# Calculated change in volume per atom and distance to the site's neighbours of point defects in crystals that contain scandium

This table contains 10 point defects in crystals that contain scandium together with their change in volume per atom and distance to the site's neighbours. None of the values were taken from elsewhere, since I calculated all of them with MACE-MPA-0 in MACE 0.3.16.

```
crystal    crystal structure                                                              defect  change in volume (%)  mean distance to neighbours (Å)
Sc2AlGaN4                I-4                                          Ge-doped, cell of 32 atoms                  −0.3                             1.91
Sc2AlInN4               Pmm2                                          Sn-doped, cell of 32 atoms                   1.9                             2.27
ScInN2                  P3m1  Cd-doped, −1% biaxial strain in the (0001) plane, cell of 36 atoms                   0.7                             2.27
Sc4InN5                 R-3m                                                               20% C                   2.9                             2.31
ScAl3N4                   Pm                                                            6.25% Si                   4.8                             2.32
YSc4N5                  C2/m                                                                4% C                   0.6                             2.35
Y2Sc5InN8               C222                                          Cd-doped, cell of 32 atoms                   1.3                             2.45
LiScS2                  P3m1                                          As-doped, cell of 36 atoms                   2.2                             2.62
LuScB2S6                 R-3                                           Y-doped, cell of 40 atoms                   0.7                             2.74
ScAg               CsCl type                                          Mg-doped, cell of 32 atoms                   0.5                             3.04
```

The change in volume per atom ranges from −0.3 % for Ge-doped Sc2AlGaN4 to 4.8 % for ScAl3N4 with 6.25% Si. Comparing the change in volume per atom with the distance to the site's neighbours, I did not see a consistent pattern in these crystals.